## Calculated values of density of states near the Fermi level and Fermi velocity for crystals of space group Pmm2 that contain nitrogen

The table lists the density of states near the Fermi level and Fermi velocity of 8 crystals of space group Pmm2 that contain nitrogen, calculated with PBEsol in FLEUR. The geometries used here were taken from earlier relaxations with PBE. The mean atomic mass column was determined from the composition alone and did not depend on the calculations.

| crystal | DOS within 0.2 eV of the Fermi level (states/eV per atom) | mean Fermi velocity (×10⁵ m/s) | mean atomic mass (u) |
|---|---|---|---|
| GaInSbN | 0.309 | 7.070 | 80 |
| BP2N | 0.201 | 6.330 | 22 |
| TaWN2 | 0.400 | 5.075 | 98 |
| TaMoN2 | 0.393 | 4.396 | 76 |
| Hf2TeN | 0.485 | 3.626 | 125 |
| CrMoN2 | 0.641 | 3.465 | 44 |
| RuWCN | 0.726 | 3.218 | 78 |
| TiWCN | 0.645 | 2.510 | 64 |

A tendency was seen for the Fermi velocity to be lower in crystals with a higher density of states near the Fermi level. The trend was broken by GaInSbN and BP2N: although the density of states near the Fermi level was higher for GaInSbN (0.309 states/eV per atom) than for BP2N (0.201 states/eV per atom), the Fermi velocity of GaInSbN was higher, at 7.070 ×10⁵ m/s against 6.330 ×10⁵ m/s.

The calculations say nothing about whether each of these crystals can be prepared. Some have only been proposed in theory.